## Lattice parameter a, formation energy and lattice parameter b of selected crystals of space group P2/m that contain nitrogen

Here are lattice parameter a, formation energy and lattice parameter b of 14 crystals of space group P2/m that contain nitrogen. Every number comes from a WC calculation in SIESTA.

| crystal | a (Å) | formation energy (eV/atom) | b (Å) |
|---|---|---|---|
| TiMo3N4 | 4.9158 | -1.13 | 2.8455 |
| TiNb2MoN4 | 4.9843 | -1.39 | 2.8946 |
| HfMo3N4 | 4.9759 | -1.06 | 2.9047 |
| ZrMo3N4 | 4.9973 | -1.05 | 2.9090 |
| HfNb2MoN4 | 5.0586 | -1.34 | 2.9379 |
| ZrNb2MoN4 | 5.0782 | -1.33 | 2.9428 |
| Nb7MoN8 | 5.3888 | -1.26 | 3.0915 |
| ScAlGaInN4 | 5.3535 | -0.96 | 3.1029 |
| HfNb7N8 | 5.4304 | -1.49 | 3.1124 |
| ZrNb7N8 | 5.4225 | -1.48 | 3.1198 |
| HfNb2N3 | 5.4555 | -1.64 | 3.1333 |
| YAl2InN4 | 5.3722 | -1.15 | 3.1597 |
| Zr2HfN3 | 5.5762 | -2.17 | 3.2108 |
| YSc2InN4 | 5.6385 | -1.66 | 3.2852 |

Lattice parameter a tends to follow lattice parameter b: the entries with a larger lattice parameter b mostly show a larger lattice parameter a. YAl2InN4 and HfNb7N8 do not fit the tendency. The lattice parameter b of YAl2InN4 is larger (3.1597 Å against 3.1124 Å), while its lattice parameter a is smaller (5.3722 Å against 5.4304 Å). The substitution series TiNb2MoN4 2.8946 Å, ZrNb2MoN4 2.9428 Å, HfNb2MoN4 2.9379 Å shows no steady direction in lattice parameter b.